**Computed elastic constant C13 and Poisson's ratio for crystals of space group P4/mmm**

Below are 12 crystals of space group P4/mmm with their elastic constant C13 and Poisson's ratio. All values were calculated with PET-OMat-S in UPET 0.3.1.

```
crystal   C13 (GPa)  Poisson's ratio
Mn6Ga2CN       86.8            0.290
Al3Cu2Ir      132.9            0.400
Co2NiPt       128.1            0.267
Mn2Cr2C        57.0            0.219
Mn5Co4Pd      169.8            0.317
ZnPd          124.0            0.336
Pb4Te3Se        7.9            0.281
TaCo6Mo       171.2            0.270
Ti4CN3        135.2            0.230
MgHf2IN3       41.6            0.278
GaAlAs2        34.4            0.311
ZnGeTe2        25.1            0.256
```

The elastic constant C13 does not follow the Poisson's ratio in any clear way in this set. The 3 crystals that contain cobalt have a mean elastic constant C13 of 156.4 GPa, compared with 71.7 GPa for the rest.